Shear modulus, transverse speed of sound and longitudinal speed of sound of crystals that contain oxygen

Calculations with SevenNet-l3i5 in SevenNet supplied the shear modulus, transverse speed of sound and longitudinal speed of sound shown for the 10 crystals that contain oxygen in this table. The column of mean atomic masses is derived from the formulas and is independent of the calculations.

```
crystal,shear modulus (GPa),transverse speed of sound (km/s),mean atomic mass (u),longitudinal speed of sound (km/s)
TiO2 (Fd-3m),18,3.1,26.62,7.91
BaSiO3 (cubic perovskite),103,4.1,42.68,7.29
AlGaO3 (cubic perovskite),46,3.1,28.94,7.10
LuYSi2O7 (C2),62,3.5,39.28,6.75
Ce3ZrO8 (Pm-3m),76,3.3,53.30,6.52
Al4AgAu3O8 (Imm2),63,2.7,58.42,5.46
ZrHfPb2O6 (P4/mmm),78,3.0,78.01,5.45
Mo3PbO8 (Immm),54,2.9,51.92,5.26
MgTeH2O5 (C2/c),22,2.5,25.99,4.41
Na2PbO2 (I4/mmm),18,1.8,57.04,3.08
```

As a rule, though with exceptions, a crystal whose longitudinal speed of sound is higher also has a higher transverse speed of sound. Among the crystals that break the pattern are TiO2 and LuYSi2O7, where a higher longitudinal speed of sound for TiO2 (7.91 km/s against 6.75 km/s) goes with a lower transverse speed of sound (3.1 km/s against 3.5 km/s). No crystal here exceeds BaSiO3 in transverse speed of sound, and none falls below Na2PbO2, whose value of 1.8 km/s compares with 4.1 km/s for BaSiO3.